## Computed elastic constant C11, formation energy, longitudinal speed of sound and elastic constant C44 of selected crystals of space group P-6m2

For each of 11 crystals of space group P-6m2, the table records the elastic constant C11, formation energy, longitudinal speed of sound and elastic constant C44 as calculated with PET-OMAD-S in UPET.

| crystal | C11 (GPa) | formation energy (eV/atom) | longitudinal speed of sound (km/s) | C44 (GPa) |
|---|---|---|---|---|
| MgTiAl2N4 | 324 | −1.200 | 9.3 | 122.68 |
| TiTaN2 | 517 | −1.535 | 7.0 | 140.57 |
| Ta2NbN3 | 549 | −1.356 | 6.6 | 184.59 |
| Ti2IN | 275 | −0.742 | 6.0 | 56.41 |
| Ti6ZnSn | 200 | −0.215 | 5.9 | 68.13 |
| Zr4AlIn | 167 | −0.326 | 4.9 | 44.27 |
| Re6WMo | 452 | 0.111 | 4.7 | 73.54 |
| Sc3Hf | 98 | 0.004 | 4.1 | 28.75 |
| Cu3AuSn4 | 118 | −0.106 | 3.7 | 42.73 |
| BaNaAs | 59 | −0.718 | 3.3 | 9.16 |
| Sn2SbBr | 43 | −0.273 | 2.9 | 15.98 |

The formation energy ranges from −1.535 eV/atom for TiTaN2 to 0.111 eV/atom for Re6WMo. On the whole, the formation energy is lower where the longitudinal speed of sound is higher. Compared with Sn2SbBr, Re6WMo has the higher longitudinal speed of sound (4.7 km/s against 2.9 km/s) and yet the higher formation energy (0.111 eV/atom against −0.273 eV/atom). Another exception concerns Ti6ZnSn and BaNaAs. Of the two, Ti6ZnSn has the higher longitudinal speed of sound, 5.9 km/s as opposed to 3.3 km/s, whereas its formation energy is higher: −0.215 eV/atom for Ti6ZnSn and −0.718 eV/atom for BaNaAs. Splitting the table gives a mean formation energy of −1.208 eV/atom for the 4 crystals that contain nitrogen and of −0.218 eV/atom for all others.